## Data brief on point defects in crystals that contain nickel: maximum gap near the Fermi level and maximum atomic spin moment

For 6 point defects in crystals that contain nickel, I give the maximum gap near the Fermi level and maximum atomic spin moment below. These are calculated values, obtained with r2SCAN as implemented in VASP. All calculations start from structures relaxed with PBE.

```
crystal    crystal structure                             defect  max. gap near the Fermi level (eV)  max. spin moment of an atom (μB)
Ga2NiS4                    –  In-doped, sheet, cell of 28 atoms                               1.109                             1.398
K2NiF4                I4/mmm         Cr-doped, cell of 28 atoms                               1.661                             3.237
MnNiO3                   R-3                             25% Mg                               0.834                             3.063
RbNiCl3             P6_3/mmc       Cl vacancy, cell of 29 atoms                               1.320                             1.580
MgNiO2                  R-3m       Ni vacancy, cell of 27 atoms                               2.065                             1.464
Sr2NiTeO6               I4/m   H interstitial, cell of 31 atoms                               1.033                             1.594
```

I find the largest maximum atomic spin moment for Cr-doped K2NiF4 (3.237 μB) and the smallest for In-doped Ga2NiS4 (1.398 μB). Across this table, knowing the maximum gap near the Fermi level says little about the maximum atomic spin moment.